## Results for crystals that contain boron: maximum atomic spin moment and mean nearest-neighbour distance

Below are the maximum atomic spin moment and mean nearest-neighbour distance of 9 crystals that contain boron. They were calculated, not measured. The method was PBEsol, and the program was VASP. Mean atomic masses come from the formulas alone. No calculation was needed for them.

```
crystal           mean atomic mass (u)  max. spin moment of an atom (μB)  mean nearest-neighbour distance (Å)
SmB3O6 (C2/c)                       28                             4.981                                 1.48
NbMnB2O6 (R-3)                      27                             4.382                                 1.53
FeNi3B4 (Cm)                        34                             0.434                                 1.93
FeNiB2 (I-4m2)                      34                             0.968                                 1.94
CrFe2B3 (Amm2)                      33                             1.614                                 1.96
MnCr2B2 (P4/mbm)                    36                             0.543                                 2.03
MnFe2NiB2 (Cmm2)                    41                             1.615                                 2.11
ErCoAgB2 (I-4m2)                    71                             2.605                                 2.17
YCoAgB2 (I-4m2)                     55                             0.409                                 2.18
```

- Sorted by mean nearest-neighbour distance, the table starts with SmB3O6 at 1.48 Å. It ends with YCoAgB2 at 2.18 Å.
- In most pairs of crystals, the one with the higher mean atomic mass also has the larger mean nearest-neighbour distance.
- FeNi3B4 does not fit this pattern when set beside CrFe2B3. Its mean atomic mass is higher, 34 u against 33 u. Its mean nearest-neighbour distance is smaller, 1.93 Å against 1.96 Å.

Calculations of this kind leave open whether each crystal can be made. Some of the crystals exist only on paper.